## The volume per atom, effective electron mass and band gap of crystals that contain tellurium

Here the calculated volume per atom, effective electron mass and band gap are shown for 20 crystals that contain tellurium. The values come from PBE calculations carried out in VASP.

```
crystal        structure  volume per atom (Å³)  electron mass (mₑ)  band gap (eV)
Sr2TeCl2            Ibam                  40.7               0.443           2.59
Mg4Te2SeS             Pm                  29.4               0.214           1.54
Sc2Ag2TeSe3         Fmm2                  29.6               1.235           1.35
Mg2Cd2TeSe3           Cm                  29.9               0.133           1.02
Pb4Te3Se            P3m1                  42.3               0.277           1.02
Pb8Te3Se4S          P3m1                  39.6               0.541           0.99
Zn4Te3Se           P-43m                  28.0               0.078           0.93
Zn5Te3Se2             Cm                  27.0               0.079           0.86
MgZnCd2Te3Se        Pmm2                  32.3               0.091           0.85
ZnIn2Te4             I-4                  35.2               0.094           0.83
Ga4Tl4Te6SeS        Amm2                  31.0               0.542           0.58
CdHg5Te6              C2                  33.6               0.364           0.58
Ge8Sn4Te8Se3S       P3m1                  28.2               0.310           0.52
ZnCd3TeSe3           R3m                  29.7               0.054           0.50
GaTlTeSe            Fmmm                  30.3               0.455           0.47
SnPb3Te4          P4/mmm                  34.8               0.130           0.43
BiSbTe3           Pmc2_1                  36.9               0.242           0.40
Cd5Te3Se2             Cm                  33.5               0.047           0.39
ZnCd4Te2Se2S          Cm                  30.0               0.059           0.37
Zn2CdHgTe4            Cm                  32.9               0.035           0.30
```

For these crystals, the volume per atom does not follow the effective electron mass in any clear way. Among the crystals, 3 contain lead. Their mean volume per atom is 38.9 Å³, compared with 31.7 Å³ for the remaining ones.

The band gaps obtained with PBE usually fall below those found in measurements. Calculations of this kind do not show whether all of these crystals can be made, and some of them exist only on paper.